Calculated formation energy and mean nearest-neighbour distance of crystals that contain titanium

This table brings together the formation energy and mean nearest-neighbour distance of 13 crystals that contain titanium. The numbers come from calculations with MACE-MPA-0+D3(BJ) in MACE. Unlike the other columns, the mean atomic mass is taken straight from the formula.

| crystal | structure | mean atomic mass (u) | formation energy (eV/atom) | mean nearest-neighbour distance (Å) |
|---|---|---|---|---|
| Ti2Pt2SiGe | R3m | 97.8 | -0.887 | 2.5257 |
| Hf4TiSnS12 | P-1 | 70.3 | -1.430 | 2.5040 |
| ZrHfTi2Pb4O12 | I4mm | 69.3 | -2.601 | 2.0797 |
| TiPbSO2 | P4/mmm | 63.8 | -1.898 | 2.2285 |
| TiPtS4 | P3m1 | 61.9 | -0.897 | 2.4039 |
| Ti4Ni4SiGe3 | P-43m | 56.0 | -0.679 | 2.4038 |
| Sr2HfTiO6 | P4/m | 49.8 | -3.498 | 2.1172 |
| MgHfTiO5 | Amm2 | 41.3 | -3.345 | 1.9614 |
| Sr2CaTi2O7 | I4mm | 35.3 | -3.335 | 2.0830 |
| ScTi2AgO6 | I-42m | 34.5 | -2.755 | 2.0333 |
| Ca2TiSnO6 | R3 | 34.3 | -2.914 | 2.0452 |
| CaTiO3 | R-3 | 27.2 | -3.350 | 1.9607 |
| TiO2 | P4_2/nmc | 26.6 | -3.103 | 1.8848 |

As a rule, though not without exceptions, a crystal with a larger mean nearest-neighbour distance in this table also has a higher formation energy. Not every crystal fits, though. Sr2HfTiO6 has a mean nearest-neighbour distance of 2.1172 Å against 2.0333 Å for ScTi2AgO6, but its formation energy, at -3.498 eV/atom, is lower than the -2.755 eV/atom of ScTi2AgO6. Averaged over the 9 crystals that contain oxygen, the formation energy is -2.978 eV/atom. For the others it is -0.973 eV/atom. Among these crystals, Ti4Ni4SiGe3 has the highest formation energy, at -0.679 eV/atom, while Sr2HfTiO6 has the lowest formation energy, at -3.498 eV/atom.